### Calculated minimum direct gap, surface energy, electron affinity and mean nearest-neighbour distance of films that contain germanium

Using PBE+D3 in CP2K 2026.2, we obtained the minimum direct gap, surface energy, electron affinity and mean nearest-neighbour distance of 8 films that contain germanium. The table shows them.

\begin{tabular}{lrrrrrr}
\hline
crystal & crystal structure & film & minimum direct gap (eV) & surface energy (J/m²) & electron affinity (eV) & mean nearest-neighbour distance (Å) \\
\hline
Ge2SnPb(11-20) & P3m1 & 4.5 Å & 0.4 & 0.577 & 4.329 & 2.70 \\
BaGeF6(11-20) & R-3m & 7.5 Å & 5.6 & 0.345 & 3.494 & 1.96 \\
Ge3N4(0001) & P6\_3/m & 7.7 Å & 0.6 & 2.129 & 5.262 & 1.82 \\
GeSnO4(010) & Cmmm & 10.0 Å & 0.7 & 1.274 & 6.508 & 1.96 \\
GeO2(001) & P4\_12\_12 & 9.0 Å & 2.0 & 1.496 & 5.899 & 1.74 \\
Si2GeSnC2(11-20) & P3m1 & 3.5 Å & 0.8 & 0.800 & 3.981 & 1.93 \\
Si2Ge3C(100) & Imm2 & 3.6 Å & 0.2 & 0.887 & 4.539 & 2.12 \\
SiGeO4(010) & Pc & 10.2 Å & 3.4 & 1.538 & 4.674 & 1.65 \\
\hline
\end{tabular}

Ge2SnPb(11-20) has the largest mean nearest-neighbour distance, 2.70 Å. SiGeO4(010) has the smallest mean nearest-neighbour distance, 1.65 Å. Crystals with a higher surface energy tend to have a smaller mean nearest-neighbour distance. Compare GeSnO4(010) with Si2GeSnC2(11-20). The surface energy of GeSnO4(010) is higher, at 1.274 J/m² against 0.800 J/m². But its mean nearest-neighbour distance is larger, at 1.96 Å against 1.93 Å.